Here we list 10 crystals that contain oxygen together with their formation energy and band gap. The values are results of PBE calculations that we run in Quantum ESPRESSO. The mean atomic mass is not a calculated result. It follows from the formula.

| crystal | structure | formation energy (eV/atom) | band gap (eV) | mean atomic mass (u) |
|---|---|---|---|---|
| SiGeCO6 | P2 | -1.65 | 4.24 | 23.19 |
| BaSr2Ru3O9 | P4/mmm | -1.75 | 0.00 | 50.65 |
| W2SiGeO8 | Cmm2 | -1.82 | 0.00 | 49.70 |
| MgGa2SiO6 | P-6m2 | -1.96 | 0.56 | 28.78 |
| CsRbW4O12 | F-43m | -2.14 | 0.00 | 63.65 |
| HfW3O8 | Immm | -2.18 | 0.00 | 71.50 |
| Sr2TiPbO6 | P4/mmm | -2.32 | 0.21 | 52.63 |
| CaTi2PbSO5 | Amm2 | -2.45 | 1.80 | 45.51 |
| TiSi3O8 | P3 | -2.84 | 4.23 | 21.68 |
| Ba3Ti2NbO9 | P-3m1 | -3.03 | 0.00 | 49.64 |

For the 4 crystals that contain silicon, the mean band gap is 2.26 eV. For all others it is 0.34 eV. In most cases, a larger band gap goes together with a lower mean atomic mass. The tendency does not hold for Sr2TiPbO6 and Ba3Ti2NbO9. With 0.21 eV against 0.00 eV, Sr2TiPbO6 has the larger band gap, yet its mean atomic mass (52.63 u) is higher than that of Ba3Ti2NbO9 (49.64 u). As a rule, PBE underestimates band gaps compared with measurement.